### The change in volume per atom, distance to the site's neighbours and density of states near the Fermi level of selected point defects in crystals that contain tungsten, as calculated

For 9 point defects in crystals that contain tungsten, we report the change in volume per atom, distance to the site's neighbours and density of states near the Fermi level as obtained from calculations with r2SCAN, run in the unnamed code.

| crystal | crystal structure | defect | change in volume (%) | mean distance to neighbours (Å) | DOS within 0.4 eV of the Fermi level (states/eV per atom) |
|---|---|---|---|---|---|
| WSiC2 | P3m1 | 16.7% Sc | 1.99 | 2.143 | 0.35 |
| NbWCN | Pmm2 | Zr-doped, −4.5% biaxial strain in the (010) plane, cell of 32 atoms | 1.12 | 2.221 | 0.18 |
| Ti3WC2 | Ima2 | B-doped, cell of 24 atoms | 1.01 | 2.164 | 0.61 |
| TiWSiGe | Pmm2 | Nb-doped, cell of 32 atoms | 0.74 | 2.842 | 0.43 |
| WN | wurtzite | Ta-doped, cell of 36 atoms | 0.65 | 2.073 | 0.63 |
| W2MoSi4Ge2 | Fmm2 | Ti-doped, cell of 27 atoms | 0.43 | 2.649 | 0.22 |
| W2MoN3 | R32 | C-doped, cell of 24 atoms | 0.17 | 2.170 | 0.50 |
| Ta15W | Pm-3m | Nb-doped, cell of 32 atoms | 0.00 | 2.882 | 1.20 |
| Ni4W | I4/m | 25% Mo | -0.06 | 2.526 | 0.98 |

Looking at the change in volume per atom and the density of states near the Fermi level side by side, one tends to fall as the other rises: a larger change in volume per atom mostly comes with a lower density of states near the Fermi level. One departure from this trend is B-doped Ti3WC2: its change in volume per atom of 1.01 % is larger than that of Ti-doped W2MoSi4Ge2 (0.43 %), yet its density of states near the Fermi level, 0.61 states/eV per atom, is higher than the 0.22 states/eV per atom of Ti-doped W2MoSi4Ge2. The mean density of states near the Fermi level is 0.33 states/eV per atom among the 3 crystals that contain silicon and 0.68 states/eV per atom among the rest.